The entries in the table are the surface energy and mean nearest-neighbour distance of 6 films that contain cadmium, computed with CHGNet 0.3.0+D3(BJ) in the chgnet package.

| crystal | crystal structure | film | surface energy (J/m²) | mean nearest-neighbour distance (Å) |
|---|---|---|---|---|
| CdSe2O5(001) | C2/c | 5.2 Å | 0.3 | 1.78 |
| CdS2(001) | Pa-3 | 15.7 Å | 0.4 | 2.30 |
| CdS(10-10) | wurtzite | 7.1 Å | 0.4 | 2.49 |
| CdZnS2(11-20) | P3m1 | 8.0 Å | 0.4 | 2.35 |
| Cd2SnO4(010) | Pbam | 10.0 Å | 0.9 | 2.13 |
| MgZn2CdO4(010) | Amm2 | 4.0 Å | 2.2 | 1.97 |

The highest surface energy in the table belongs to MgZn2CdO4(010) (2.2 J/m²), the lowest to CdSe2O5(001) (0.3 J/m²). If the crystals are sorted by mean nearest-neighbour distance, their surface energy shows no clear pattern. Taking the 3 crystals that contain sulfur as one group and the rest as another, the mean surface energy comes to 0.4 J/m² and 1.1 J/m².